Entries: 18 crystals of three elements. Columns: mean nearest-neighbour distance and density, as calculated with SevenNet-l3i5 in SevenNet. The atomic mass column is taken from the formula and was not calculated.

| crystal | mean nearest-neighbour distance (Å) | density (g/cm³) | mean atomic mass (u) |
|---|---|---|---|
| RbNiI3 (P6_3/mmc) | 3.011 | 4.684 | 104.97 |
| Li2FeTe2 (P-4m2) | 2.737 | 4.197 | 64.98 |
| Cs2MoCl6 (Fm-3m) | 2.704 | 3.222 | 63.83 |
| LiRh2Sn (Heusler) | 2.691 | 9.177 | 82.87 |
| WSiGe (Cmmm) | 2.675 | 10.836 | 94.85 |
| Cs2GeCl6 (Fm-3m) | 2.652 | 3.087 | 61.24 |
| Fe2Co3Ni (Pmm2) | 2.436 | 8.786 | 57.86 |
| ZrHfC2 (R-3m) | 2.338 | 9.455 | 73.43 |
| Ni2AsP (C2/m) | 2.324 | 6.922 | 55.82 |
| Y3Sc4N7 (Cm) | 2.287 | 4.968 | 38.90 |
| SrZrO3 (I4/mcm) | 2.220 | 5.234 | 45.37 |
| Sr2ZnN2 (I4/mmm) | 2.131 | 4.591 | 53.73 |
| LaNbO4 (Pmc2_1) | 2.067 | 5.779 | 49.30 |
| Al2GaN3 (P-3m1) | 2.058 | 5.189 | 27.62 |
| HfSiC2 (R3m) | 1.980 | 7.051 | 57.65 |
| Co2CS (Pmn2_1) | 1.956 | 6.081 | 40.48 |
| W3MoO12 (P4/mmm) | 1.928 | 6.064 | 52.47 |
| Zn2GeO4 (spinel) | 1.900 | 5.875 | 38.20 |

The mean atomic mass and the mean nearest-neighbour distance tend to rise together, with some exceptions. Not every pair follows this. For HfSiC2 the mean atomic mass is 57.65 u, for Y3Sc4N7 it is 38.90 u, yet the mean nearest-neighbour distance of HfSiC2, at 1.980 Å, is smaller than the 2.287 Å of Y3Sc4N7. The mean nearest-neighbour distance spans 1.900 Å (Zn2GeO4) to 3.011 Å (RbNiI3).